# Effective electron mass and band gap of crystals of space group P-3m1 that contain oxygen from calculation

Using WC in FLEUR, we calculated the effective electron mass and band gap of 9 crystals of space group P-3m1 that contain oxygen, which the table below summarizes. The geometries entering these calculations had been relaxed with PBEsol. Mean atomic masses are obtained from the formula and are not results of the calculations.

```
crystal	electron mass (mₑ)	band gap (eV)	mean atomic mass (u)
Ga2InBiO6	0.2	0.830	56
ScGa2InO6	0.3	2.100	40
GaInCu2O4	0.5	0.448	47
ScGaCu2O4	0.5	1.027	38
GaIn2Cu3O6	0.5	0.384	49
ScIn2Cu3O6	0.5	0.504	47
AlGaCu2O4	0.5	1.349	36
Li2AlRhO4	0.9	1.249	26
Li2ScRhO4	1.0	1.038	28
```

Where the band gap is larger, the mean atomic mass is usually lower. Compared with Li2ScRhO4, ScGa2InO6 has a larger band gap (2.100 eV against 1.038 eV) but a higher mean atomic mass (40 u against 28 u), contrary to the trend. The comparison of Ga2InBiO6 with GaInCu2O4 gives another counterexample. Of the two, Ga2InBiO6 has the larger band gap, 0.830 eV against 0.448 eV. Its mean atomic mass, however, is higher than that of GaInCu2O4, 56 u against 47 u. ScGa2InO6 has the largest band gap in the table, and GaIn2Cu3O6 has the smallest band gap. For the 5 crystals that contain copper, the mean band gap is 0.742 eV. The remaining crystals average 1.304 eV.